The table lists the volume per atom and maximum atomic spin moment of 11 crystals of three elements, calculated with PBE in VASP. The mean atomic mass requires no calculation, since the formula alone fixes it.

```
crystal               mean atomic mass (u)  volume per atom (Å³)  max. spin moment of an atom (μB)
Mn2Ni3Sb (P-3m1)                      68.0                 13.41                              3.63
NbMn10Bi5 (I422)                     105.4                 19.24                              3.43
MnCoO3 (R-3)                          32.4                  9.77                              2.82
LiFe6Ge4 (R-3m)                       57.5                 12.97                              2.02
Mn2W4B (Fd-3m)                       122.3                 13.47                              1.45
Mg4Co3Ni5 (P6_3/mmc)                  47.3                 13.14                              1.43
MgNiO2 (P-3m1)                        28.7                  9.37                              1.35
Hf3V2Ga3 (P6_3/mcm)                  105.8                 17.22                              0.03
Al6NiCu3 (P3m1)                       41.1                 14.66                              0.00
MnGa12W2 (Cm)                         84.0                 16.17                              0.00
V6Ni7Si16 (Fm-3m)                     40.2                 12.39                              0.00
```

Although the maximum atomic spin moment is almost equal for the two crystals (1.45 μB for Mn2W4B, 1.43 μB for Mg4Co3Ni5), they differ clearly in mean atomic mass (122.3 u against 47.3 u). The maximum atomic spin moment and the mean atomic mass show no clear relation in this table. Averaged over the 5 crystals that contain manganese, the maximum atomic spin moment is 2.27 μB, against 0.81 μB for the rest.

Volumes from PBE tend to be slightly larger than measured ones, so the densities come out slightly too low.